All values in the table are calculated results: the effective hole mass, minimum direct gap and formation energy of 11 crystals of space group Pm, obtained with rVV10 in VASP.

```
crystal       hole mass (mₑ)  minimum direct gap (eV)  formation energy (eV/atom)
Ge4Te2SeS               0.57                    0.699                     -0.1801
Ge2Pb2TeSe2S            0.34                    0.485                     -0.3276
Ge7SnSe7S               0.44                    0.757                     -0.3004
WMo3Se12                0.44                    0.329                     -0.0730
BiSbAs2O8               0.93                    3.067                     -1.3864
Cr3WO12                 2.28                    1.282                     -1.8023
Mo4Te7Se                1.78                    0.784                     -0.2149
Ge4Sn4TeSe7             0.46                    0.693                     -0.3292
Ge2SnPbSe4              0.35                    0.621                     -0.3610
Pt2Sn2Se5S3             0.37                    0.927                     -0.3970
Bi4Se3S3                0.77                    1.064                     -0.4191
```

Most of the time, the crystals whose effective hole mass is larger are also the ones whose minimum direct gap is larger. One case that goes against this is Ge4Te2SeS compared with Pt2Sn2Se5S3. With an effective hole mass of 0.57 mₑ against 0.37 mₑ, Ge4Te2SeS has the larger effective hole mass, but its minimum direct gap of 0.699 eV is smaller than the 0.927 eV of Pt2Sn2Se5S3. The 5 crystals that contain germanium have a mean effective hole mass of 0.43 mₑ, compared with 1.09 mₑ for the others. The effective hole mass ranges from 0.34 mₑ for Ge2Pb2TeSe2S up to 2.28 mₑ for Cr3WO12.